Maximum shift of a host atom, outward shift of the neighbours and defect formation energy of yttrium vacancies

In this section we look at 16 yttrium vacancies, whose maximum shift of a host atom, outward shift of the neighbours and defect formation energy were calculated with PET-OMat-S in UPET and are given in the table below.

```
crystal    crystal structure                                              defect  max. shift of a host atom (Å)  mean outward shift of neighbours (Å)  defect formation energy (eV)
GdYSb2                  R-3m                         Y vacancy, cell of 27 atoms                            0.0                                 -0.02                         4.671
YMg2                P6_3/mmc                         Y vacancy, cell of 35 atoms                            0.1                                  0.02                         1.544
YNbBe2Si2              P-3m1                         Y vacancy, cell of 23 atoms                            0.1                                  0.01                         4.449
YB4                   P4/mbm                         Y vacancy, cell of 39 atoms                            0.1                                  0.01                         4.085
YNi2B2C               I4/mmm                         Y vacancy, cell of 29 atoms                            0.1                                  0.05                         4.453
YSc2InN4               I-4m2                         Y vacancy, cell of 31 atoms                            0.1                                  0.08                         8.540
NaYS2                   R-3m                         Y vacancy, cell of 27 atoms                            0.1                                  0.12                         9.511
YScAl2N4                P2/m                         Y vacancy, cell of 31 atoms                            0.1                                  0.04                         7.344
Y2ScInN4                 R3m           Y vacancy (site 1 of 2), cell of 31 atoms                            0.2                                  0.14                         8.159
YCI                        –                  Y vacancy, sheet, cell of 23 atoms                            0.2                                  0.13                         4.054
YSc2AlN4                  P2           Y vacancy (site 1 of 2), cell of 31 atoms                            0.2                                  0.10                         8.147
Y2TaNbO8                  P2           Y vacancy (site 1 of 2), cell of 23 atoms                            0.3                                  0.18                        14.188
YRh2             cubic Laves                         Y vacancy, cell of 23 atoms                            0.4                                 -0.06                         0.617
Na3CaYSe4              P-43m                         Y vacancy, cell of 35 atoms                            0.6                                  0.61                         7.548
YAlO3                    R32                         Y vacancy, cell of 39 atoms                            0.8                                  0.19                        10.408
YMg                    P-6m2  Y vacancy (next to 3 Mg and 9 Y), cell of 23 atoms                            0.9                                 -0.02                         1.250
```

Of the crystals in the table, the Y vacancy in Na3CaYSe4 has the largest outward shift of the neighbours, 0.61 Å, and the Y vacancy in YRh2 the smallest, -0.06 Å. In most cases, a crystal with a larger outward shift of the neighbours also has a higher defect formation energy, though this should be read as a tendency rather than a strict rule. The Y vacancy in YCI is one case that doesn't fit. Its outward shift of the neighbours of 0.13 Å is larger than the 0.04 Å of the Y vacancy in YScAl2N4. Its defect formation energy of 4.054 eV is lower than the 7.344 eV of the Y vacancy in YScAl2N4. A further exception appears when we compare the Y vacancy in Na3CaYSe4 with the Y vacancy in NaYS2. Although the Y vacancy in Na3CaYSe4 has a larger outward shift of the neighbours than the Y vacancy in NaYS2, 0.61 Å as opposed to 0.12 Å, its defect formation energy is lower, at 7.548 eV compared with 9.511 eV. The defect energies are for neutral defects, with atoms exchanged with the pure elements.